This page gives calculated maximum shift of a host atom and maximum gap near the Fermi level for 13 point defects in crystals that contain copper. The calculations were done in the unnamed plane-wave code at the r2SCAN+D3(BJ)-ATM level.

| crystal | crystal structure | defect | max. shift of a host atom (Å) | max. gap near the Fermi level (eV) |
|---|---|---|---|---|
| CuAgBr2 | P-4m2 | Br vacancy, cell of 31 atoms | 1.175 | 1.799 |
| CuIrGeS4 | Imma | Cu vacancy, cell of 27 atoms | 0.078 | 0.936 |
| Cu4SnP10 | R3m | Cu vacancy (3-fold site), cell of 29 atoms | 0.108 | 0.680 |
| CsCuC2 | P4_2/mmc | Cu vacancy, cell of 31 atoms | 0.136 | 1.853 |
| GaCuO2 | R-3m | Ga vacancy, cell of 27 atoms | 0.195 | 1.498 |
| Ba2CuO2F | R-3m | O vacancy, cell of 41 atoms | 0.171 | 1.389 |
| GaInCu2O4 | Pmma | Li interstitial, cell of 33 atoms | 0.516 | 0.572 |
| ScGaCu2O4 | P-3m1 | Ga-on-Sc antisite, cell of 32 atoms | 0.081 | 1.367 |
| CuBiS2 | Pnma | Bi vacancy, cell of 31 atoms | 0.216 | 0.493 |
| CuGeF6 | P-1 | Cu vacancy, cell of 31 atoms | 0.279 | 3.969 |
| Ga3InCu4O8 | P2/m | Cu vacancy (site 1 of 2), cell of 31 atoms | 0.087 | 1.189 |
| In2CuAgS4 | P-4m2 | Ag vacancy, cell of 31 atoms | 0.166 | 0.773 |
| GaCuSiSe4 | I-4 | Si vacancy, cell of 34 atoms | 0.773 | 1.200 |

There is no clear pattern linking the maximum shift of a host atom to the maximum gap near the Fermi level in this table.